## Calculated values of volume per atom, density and formation energy across crystals of space group I4_1md

For 15 crystals of space group I4_1md, we calculated the volume per atom, density and formation energy with PBEsol, using VASP 6.6.1, and the results are collected in the table below.

```
crystal  volume per atom (Å³)  density (g/cm³)  formation energy (eV/atom)
BaInAs                   31.2              5.8                       -0.66
ZrRuO4                   11.5              6.2                       -2.21
Bi2Te3                   36.1              7.4                        0.04
NbSiO4                    9.7              5.3                       -2.59
MoPbO4                   14.1              7.2                       -1.62
TaVO4                    10.9              7.5                       -2.70
TiAlGa                   15.3              5.2                       -0.48
LiAlGe                   20.3              2.9                       -0.03
TiSiN                    11.0              4.5                       -0.67
CaCuAs                   19.7              5.0                       -0.77
RuSiO4                    9.1              5.9                       -1.91
WAs                      16.0             13.4                        0.11
TaAs                     17.1             12.4                       -0.60
VGeS4                    18.5              3.8                       -0.45
WMoN                     11.9             13.7                       -0.34
```

There is a broad tendency for the formation energy to be higher in crystals whose volume per atom is larger. Compare CaCuAs with WMoN. The volume per atom is larger for CaCuAs (19.7 Å³ against 11.9 Å³), but the formation energy of CaCuAs is lower (-0.77 eV/atom against -0.34 eV/atom). For the 5 crystals that contain oxygen, the mean volume per atom comes to 11.1 Å³, against 19.7 Å³ for all others.